## Table of density of states near the Fermi level and surface energy for films that contain tellurium

Using the unnamed code with PBE, density of states near the Fermi level and surface energy were computed for 8 films that contain tellurium, and these values make up the table below.

```
crystal	crystal structure	film	DOS within 0.2 eV of the Fermi level (states/eV per atom)	surface energy (J/m²)
K2SiPbTe4(010)	C2/m	10.5 Å	0.36	-0.01
Ta4InTe4Se4(001)	F-43m	11.2 Å	0.39	0.18
ScSb3Te2Se(11-20)	R3m	6.2 Å	0.42	0.11
PtTeSe(11-20)	P3m1	5.9 Å	0.42	0.68
TaTeS(001)	F-43m	16.0 Å	0.51	0.24
Mn3CdTe4(10-10)	P-3m1	11.0 Å	0.54	0.32
Cu2TeSe(11-20)	P-6m2	10.1 Å	0.61	0.21
Ni3Te2(010)	P2_1/m	3.8 Å	0.89	0.68
```

As a rule, though not without exceptions, a higher surface energy goes together with a higher density of states near the Fermi level in this table. Against the tendency, PtTeSe(11-20) combines a higher surface energy than Cu2TeSe(11-20) (0.68 J/m² against 0.21 J/m²) with a density of states near the Fermi level that is lower (0.42 states/eV per atom against 0.61 states/eV per atom). At the top of the range stands Ni3Te2(010), with a density of states near the Fermi level of 0.89 states/eV per atom. At the bottom stands K2SiPbTe4(010), with 0.36 states/eV per atom.